Formation energy and net spin moment per atom for a set of crystals that contain iron

This table gives calculated formation energy and net spin moment per atom for 12 crystals that contain iron. The method is PBE, and the calculations were done in Quantum ESPRESSO 7.5. No calculation lies behind the mean atomic mass. It follows directly from the formula.

| crystal | structure | formation energy (eV/atom) | mean atomic mass (u) | net moment per atom (μB) |
|---|---|---|---|---|
| HfMnFe4O8 | F-43m | -1.581 | 42 | 1.61 |
| Fe2Co3Ni3 | Pmmm | -0.049 | 58 | 1.53 |
| FeCoPt | I4mm | -0.081 | 103 | 1.64 |
| FeNi | C2/m | -0.039 | 57 | 1.66 |
| Sr2MnFeO6 | P4/mmm | -2.107 | 38 | 0.68 |
| FePd | WC type | 0.012 | 81 | 1.62 |
| BiFeO3 | Pnma | -1.164 | 63 | 0.79 |
| FeNi2Pt3 | Pmmm | -0.157 | 126 | 0.93 |
| Fe2Ni9Pt | P4/mmm | -0.082 | 70 | 0.98 |
| MnFe2CoNi8 | P4mm | -0.105 | 58 | 1.27 |
| MnFeB | Fmmm | -0.330 | 41 | 0.98 |
| AlFe3O6 | R3 | -1.682 | 29 | 0.50 |

- In most pairs of crystals, the one with the higher formation energy also has the larger net spin moment per atom.
- Fe2Ni9Pt and HfMnFe4O8 go against this. Although Fe2Ni9Pt has the higher formation energy of the two (-0.082 eV/atom and -1.581 eV/atom), its net spin moment per atom of 0.98 μB is smaller than the 1.61 μB of HfMnFe4O8.
- The mean formation energy is -1.633 eV/atom for the 4 crystals that contain oxygen and -0.104 eV/atom for all others.